Crystals that contain selenium: Fermi velocity and density of states near the Fermi level

For 7 crystals that contain selenium, the Fermi velocity and density of states near the Fermi level were computed at the PBE level in GPAW and are listed here. The structures used here had been relaxed beforehand with LDA.

\begin{tabular}{lrrr}
\hline
crystal & structure & mean Fermi velocity (×10⁵ m/s) & DOS within 0.2 eV of the Fermi level (states/eV per atom) \\
\hline
ScCoTeSe & P3m1 & 2.94 & 0.77 \\
LuCoTeSe & P3m1 & 3.35 & 0.70 \\
YCoTeSe & P3m1 & 3.13 & 0.67 \\
AlCoTeSe & P3m1 & 4.45 & 0.63 \\
GaCuSe2 & P4/mmm & 7.68 & 0.39 \\
InCoTeSe & P3m1 & 4.59 & 0.39 \\
TaPbSe2 & P-6m2 & 5.15 & 0.36 \\
\hline
\end{tabular}

As a tendency, a higher Fermi velocity went with a lower density of states near the Fermi level in this table. An exception to this was found in LuCoTeSe compared with YCoTeSe: 3.35 ×10⁵ m/s against 3.13 ×10⁵ m/s for the Fermi velocity, which is higher for LuCoTeSe, but 0.70 states/eV per atom against 0.67 states/eV per atom for the density of states near the Fermi level, which is higher for LuCoTeSe.